PBEsol calculations performed in VASP provide the outward shift of the neighbours and maximum shift of a host atom of the 11 point defects in crystals that contain gallium collected here.

| crystal | crystal structure | defect | mean outward shift of neighbours (Å) | max. shift of a host atom (Å) |
|---|---|---|---|---|
| GaB2As3 | P3m1 | B-on-As antisite (site 5 of 6), cell of 36 atoms | -0.331 | 0.578 |
| GaIn2AsP2 | P3m1 | In vacancy (next to 3 As and 1 P), cell of 23 atoms | -0.396 | 0.465 |
| AlGa3Sb2As2 | Pmm2 | Sb-on-Al antisite (next to 4 Sb), cell of 32 atoms | 0.233 | 0.372 |
| Ga7Sb2As4P | R3m | Sb-on-As antisite (site 2 of 4), cell of 42 atoms | 0.134 | 0.172 |
| GaInP2 | P3m1 | Ga-on-P antisite (next to 1 Ga and 3 In), cell of 36 atoms | 0.045 | 0.162 |
| Al3Ga2InN6 | P3m1 | In-on-Ga antisite (site 2 of 2), cell of 36 atoms | 0.157 | 0.162 |
| Sr2GaSbO6 | P4/mbm | Ga vacancy, cell of 39 atoms | 0.109 | 0.139 |
| Ga2InSbAs2 | Imm2 | Ga-on-In antisite, −1% biaxial strain in the (001) plane, cell of 30 atoms | -0.132 | 0.138 |
| GaIn2SbAs2 | P3m1 | As-on-Ga antisite, cell of 24 atoms | 0.077 | 0.116 |
| GaAlN2 | P3m1 | N vacancy (next to 1 Al and 3 Ga), +0.5% biaxial strain in the (0001) plane, cell of 35 atoms | -0.064 | 0.093 |
| ZrZn2Ga | P4/mmm | Zn-on-Ga antisite, cell of 32 atoms | -0.017 | 0.038 |

Outward shift of the neighbours and maximum shift of a host atom do not appear to be related in any clear way here.